The table below lists the outward shift of the neighbours, defect formation energy and maximum gap near the Fermi level of 10 phosphorus vacancies in crystals that contain phosphorus, calculated with PBEsol in Quantum ESPRESSO.

| crystal | crystal structure | defect | mean outward shift of neighbours (Å) | defect formation energy (eV) | max. gap near the Fermi level (eV) |
|---|---|---|---|---|---|
| Li2TaPO6 | R3 | P vacancy, cell of 39 atoms | 0.133 | 15.532 | 3.748 |
| Ca3PI3 | I4_132 | P vacancy, cell of 27 atoms | 0.083 | 4.111 | 1.159 |
| GaAlP2 | R3m | P vacancy (next to 1 Al and 3 Ga), +4.5% biaxial strain in the (0001) plane, cell of 27 atoms | -0.063 | 3.572 | 0.746 |
| Al5GaP6 | Pm | P vacancy (site 6 of 6), cell of 23 atoms | -0.156 | 3.912 | 0.516 |
| In4AsP3 | Amm2 | P vacancy (site 1 of 2), cell of 31 atoms | -0.183 | 2.258 | 0.286 |
| AlGaInP3 | Imm2 | P vacancy (next to 2 Al and 2 Ga), cell of 29 atoms | -0.195 | 3.807 | 0.788 |
| Al3Ga2P5 | Cm | P vacancy (site 1 of 5), cell of 29 atoms | -0.229 | 3.744 | 0.831 |
| GaP | R-3m | P vacancy, +0.75% biaxial strain in the (0001) plane, cell of 27 atoms | -0.230 | 2.625 | 0.547 |
| AlInP2 | P-4m2 | P vacancy (next to 4 In), −1% biaxial strain in the (001) plane, cell of 31 atoms | -0.247 | 2.357 | 0.606 |
| InP | wurtzite | P vacancy, cell of 35 atoms | -0.254 | 2.378 | 0.493 |

The P vacancy in Li2TaPO6 has the largest outward shift of the neighbours in the table, at 0.133 Å, and the P vacancy in InP the smallest, at -0.254 Å. A larger outward shift of the neighbours tends to come with a higher defect formation energy in this table. The P vacancy in In4AsP3 and the P vacancy in GaP go against this: the P vacancy in In4AsP3 has an outward shift of the neighbours of -0.183 Å and the P vacancy in GaP one of -0.230 Å, but the defect formation energy is 2.258 eV for the P vacancy in In4AsP3 and 2.625 eV for the P vacancy in GaP, so that of the P vacancy in In4AsP3 is lower. The same break in the trend shows up for the P vacancy in GaAlP2 and the P vacancy in AlGaInP3. Although the P vacancy in GaAlP2 has the larger outward shift of the neighbours of the two (-0.063 Å versus -0.195 Å), its defect formation energy (3.572 eV) is lower than that of the P vacancy in AlGaInP3 (3.807 eV). The defect energies are for neutral defects and for atoms exchanged with the pure elements.